# Calculated longitudinal speeds of sound for crystals that contain carbon

For 12 crystals that contain carbon, longitudinal speeds of sound were computed using SevenNet-0 in SevenNet 0.13.0, and the results are collected below. The mean atomic mass is not a calculated result. It follows directly from the formula.

```
crystal      structure  longitudinal speed of sound (km/s)  mean atomic mass (u)
HfTaC              R3m                               4.577                   124
Ge3SnPb3C           Cm                               2.812                   121
Gd3ZnC           Pm-3m                               3.985                   110
Ta2WCN2           P3m1                               5.194                    98
Ta2NbCN2          P3m1                               6.135                    82
TaNbC2           Fd-3m                               6.666                    74
Si3Ge8Sn6C3         Pm                               3.954                    71
TaNb3C4          Pm-3m                               7.232                    63
TaSiC2            P3m1                               6.138                    58
Ti2Mo2SiC3    P6_3/mmc                               6.871                    44
NbCrC2            R-3m                               7.263                    42
NbSi7C8           P3m1                               9.718                    24
```

Between Ge3SnPb3C (2.812 km/s) and NbSi7C8 (9.718 km/s) lies the whole spread of longitudinal speed of sound in this table. Sorting by mean atomic mass puts the crystals roughly, but not strictly, in order of falling longitudinal speed of sound. Compare Ta2WCN2 with Si3Ge8Sn6C3. The mean atomic mass of Ta2WCN2 is 98 u, that of Si3Ge8Sn6C3 71 u, and yet the longitudinal speed of sound of Ta2WCN2 (5.194 km/s) is higher than that of Si3Ge8Sn6C3 (3.954 km/s). The 5 crystals that contain niobium have a mean longitudinal speed of sound of 7.403 km/s. The others average 4.790 km/s.